# Formation energy, density of states near the Fermi level and maximum zone-centre phonon frequency without LO shift for a set of crystals that contain niobium

This table holds 10 crystals that contain niobium. For each one it gives the formation energy, density of states near the Fermi level and maximum zone-centre phonon frequency without LO shift, as calculated with r2SCAN in the unnamed plane-wave code.

| crystal | structure | formation energy (eV/atom) | DOS within 0.2 eV of the Fermi level (states/eV per atom) | max. phonon at Γ, no LO shift (cm⁻¹) |
|---|---|---|---|---|
| NbAlCu2 | P4/mmm | −0.148 | 0.58 | 298.18 |
| NbW3 | P4/mmm | −0.056 | 0.36 | 263.28 |
| HfNbC2 | P-3m1 | −0.465 | 0.30 | 647.11 |
| Ta3NbC4 | P4/mmm | −0.732 | 0.30 | 648.89 |
| NbCo2Rh | P4/mmm | −0.169 | 0.70 | 254.91 |
| NbSi4C5 | P3m1 | −0.158 | 0.31 | 882.90 |
| Ti3NbN4 | P4/mmm | −1.734 | 0.41 | 592.54 |
| TiNb2N3 | P-6m2 | −1.421 | 0.38 | 623.68 |
| HfNb3N4 | P-6m2 | −1.427 | 0.19 | 649.51 |
| TaNb2C3 | Immm | −0.714 | 0.32 | 635.74 |

In most cases, a crystal with a higher density of states near the Fermi level has a lower maximum zone-centre phonon frequency without LO shift. This is a tendency, not a law. NbW3 and Ti3NbN4 are a counterexample. With 0.41 states/eV per atom against 0.36 states/eV per atom, Ti3NbN4 has the higher density of states near the Fermi level. But its maximum zone-centre phonon frequency without LO shift is higher: 592.54 cm⁻¹, against 263.28 cm⁻¹ for NbW3.